# Calculated volume per atom and minimum direct gap of crystals that contain sulfur

The volume per atom and minimum direct gap of 8 crystals that contain sulfur were calculated with HSE06 in VASP and are tabulated below. The mean atomic mass is not a calculated result but follows from the chemical formula.

```
crystal          mean atomic mass (u)  volume per atom (Å³)  minimum direct gap (eV)
RbKS (P4/nmm)                    52.2                34.062                     3.11
Ga4CdSb4S (R3m)                  91.0                28.269                     0.76
PbS (rock salt)                 119.6                26.550                     0.88
Zr2Hf2SeS7 (Cm)                  70.2                23.664                     1.13
ZnHgS2 (R3m)                     82.5                22.843                     1.42
ZnS (R3m)                        48.7                20.047                     3.34
LaSO (Cmce)                      62.3                19.355                     3.13
ZnS (rock salt)                  48.7                16.325                     3.41
```

Of the crystals listed, RbKS has the largest volume per atom (34.062 Å³) and ZnS (rock salt) the smallest volume per atom (16.325 Å³). The volume per atom broadly runs against the minimum direct gap: crystals whose minimum direct gap is larger mostly have a smaller volume per atom. RbKS departs from this: its minimum direct gap is larger than that of PbS (3.11 eV against 0.88 eV), yet its volume per atom is larger (34.062 Å³ against 26.550 Å³). For the 3 crystals that contain zinc, the mean volume per atom is 19.738 Å³, against 26.380 Å³ for the others.